**Films that contain oxygen: ionisation energy, mean nearest-neighbour distance and surface energy**

Below are the ionisation energy, mean nearest-neighbour distance and surface energy of 10 films that contain oxygen. All values come from calculations with r2SCAN in the unnamed plane-wave code.

\begin{tabular}{lrrrrr}
\hline
crystal & crystal structure & film & ionisation energy (eV) & mean nearest-neighbour distance (Å) & surface energy (J/m²) \\
\hline
MgNiO3(0001) & R-3 & 4.5 Å & 4.7 & 1.86 & 1.182 \\
ThHfSi2O8(100) & I-4m2 & 10.3 Å & 7.3 & 1.73 & 0.874 \\
Mg2ZnHgO4(010) & Amm2 & 15.9 Å & 5.8 & 1.97 & 0.780 \\
InCu3O2(0001) & R-3m & 9.7 Å & 4.5 & 1.92 & 0.182 \\
YAlO3(11-20) & R-3c & 8.0 Å & 6.7 & 1.93 & 1.515 \\
Rh2WO6(001) & P4\_2/mnm & 9.0 Å & 4.3 & 1.91 & 1.622 \\
In2O3(0001) & R-3c & 14.8 Å & 6.4 & 2.09 & 1.363 \\
Li2PdO2(010) & Immm & 7.6 Å & 4.2 & 1.92 & 0.740 \\
InBiO3(11-20) & R3c & 8.8 Å & 6.2 & 2.11 & 1.069 \\
ScInCdO4(11-20) & R3m & 5.1 Å & 5.5 & 2.04 & 1.224 \\
\hline
\end{tabular}

Among these crystals, ThHfSi2O8(100) has the highest ionisation energy, at 7.3 eV, while Li2PdO2(010) has the lowest, at 4.2 eV. For these crystals, knowing the surface energy says little about the ionisation energy.